### Calculated formation energy and volume per atom of crystals that contain titanium

For 17 crystals that contain titanium, the formation energy and volume per atom given below were calculated with PBE+D3(BJ) using VASP 6.6.1.

```
crystal      structure  formation energy (eV/atom)  volume per atom (Å³)
TiCu2P2Cl2        Fmm2                     -0.3908                19.908
TiPt3Te4Se4       P3m1                     -0.4471                22.345
TiW3Te3Se5          Pm                     -0.4516                21.582
TiMoTe2Se2          Pm                     -0.5600                22.432
Ti2As3P2Cl3         Cm                     -0.5761                20.529
TiPtSe4           P2/m                     -0.6555                20.711
TiTaW2Se8         Pmm2                     -0.6934                20.479
Ti2Re2SeS7        P3m1                     -0.7960                17.826
Ti2Sn2SeS7          Cm                     -0.8610                20.784
TiSnS4           P-3m1                     -0.9314                20.426
TiTeS           P6_3mc                     -0.9550                22.257
TiNbSnS6          P3m1                     -0.9862                19.635
Hf3TiTe4Se4       P3m1                     -1.0383                25.523
NaTi3Se6         P-3m1                     -1.1569                20.415
Ti2I3Cl3          Amm2                     -1.3881                29.528
Hf3TiS8           P2/m                     -1.6122                20.697
HfTiBrCl7           P1                     -1.7621                26.717
```

In these crystals, the volume per atom and the formation energy do not appear to be related in any clear way. Calculations of this kind do not establish whether all of these crystals can be synthesized, and some of them exist only as theoretical structures.